### Crystals that contain hafnium: band gaps

The table lists band gaps for 12 crystals that contain hafnium, calculated with PBE0@PBE in GPAW 26.7.0. Lattice parameters and atomic positions come from an earlier relaxation with PBE. The mean atomic mass follows directly from the formula of each crystal and is not a result of the calculations.

```
crystal,band gap (eV),mean atomic mass (u)
HfSnO4 (P2_1/c),4.9,60
NaLaHf2O6 (Fm-3m),5.6,61
Ba4HfO6 (R-3c),5.4,75
Zr3HfO8 (P1),6.3,48
BaCaHf2O6 (P4/mmm),6.1,63
HfSnO4 (R-3m),4.2,60
HfSnSe4 (I-4),2.5,102
ZrHfPb2O6 (P4/mmm),4.2,78
ZrHfO4 (R-3m),6.2,56
ZrHfO4 (P-4m2),7.0,56
HfSiO4 (I-4m2),6.6,45
HfSnPb2O6 (Fm-3m),4.7,81
```

Crystals with a larger band gap tend to have a lower mean atomic mass. An exception is Ba4HfO6: its band gap is larger than that of HfSnO4 (R-3m) (5.4 eV against 4.2 eV), but its mean atomic mass is higher (75 u against 60 u).